**Survey of elastic constant C11, elastic constant C44, volume per atom and longitudinal speed of sound in crystals of space group P-3m1**

We ran SevenNet-l3i5 calculations in SevenNet for 11 crystals of space group P-3m1. The table gives the resulting elastic constant C11, elastic constant C44, volume per atom and longitudinal speed of sound for each of them.

```
crystal      C11 (GPa)  C44 (GPa)  volume per atom (Å³)  longitudinal speed of sound (km/s)
Ge2SnS3           95.7         44                 21.80                                4.62
Ag3Bi2SbTe6       72.4         20                 29.60                                3.03
TaNbC2           437.4        102                 11.98                                6.56
Sc2GaInO6        223.7         58                 12.63                                6.56
TiTa2Co9         320.5         62                 11.99                                5.31
ScGa2InSe6        59.2          4                 26.21                                2.71
FeCo2Si6         224.2         21                 12.90                                6.61
AlCo2            366.7         62                 11.51                                6.71
AlInCu2O4        188.2         28                 12.15                                6.10
HfTaC2           463.4        104                 12.54                                5.99
YSc2N3           335.6        120                 12.61                                8.34
```

Among these crystals, YSc2N3 has the highest elastic constant C44, at 120 GPa, while ScGa2InSe6 has the lowest elastic constant C44, at 4 GPa. The elastic constant C11 and the elastic constant C44 follow each other fairly well. A higher elastic constant C11 usually means a higher elastic constant C44. Compare TaNbC2 with YSc2N3: the elastic constant C11 is higher for TaNbC2 (437.4 GPa against 335.6 GPa), while the elastic constant C44 is lower (102 GPa against 120 GPa). The 3 crystals that contain tantalum have a mean elastic constant C44 of 89 GPa, compared with 45 GPa for the rest.